## Exercise: comparing volume per atom and elastic constant C44 across crystals of two elements

Here are 9 crystals of two elements together with their volume per atom and elastic constant C44. These values are calculated, not measured: the method is r2SCAN+rVV10, and the program is VASP 6.6.1.

```
crystal             volume per atom (Å³)  C44 (GPa)
PtSe2 (CdI2 type)                  21.25      24.72
RbAu (CsCl type)                   32.98      13.52
Nb3Au (Pm-3n)                      17.86      43.77
YSb (rock salt)                    29.68      27.98
SiC (zinc blende)                  10.30     263.67
MoTe2 (P6_3/mmc)                   25.79      18.48
NaF (rock salt)                    11.78      34.83
GaP (P-6m2)                        23.18       9.02
GaNi3 (Cu3Au type)                 11.00     136.35
```

As a rule, a larger volume per atom tends to come with a lower elastic constant C44 in this table, though not in every case. Compare YSb and GaP. YSb has the larger volume per atom, 29.68 Å³ against 23.18 Å³. But its elastic constant C44, 27.98 GPa, is higher than the 9.02 GPa of GaP. If we sort by volume per atom, RbAu comes out on top with 32.98 Å³ and SiC ends up last with 10.30 Å³.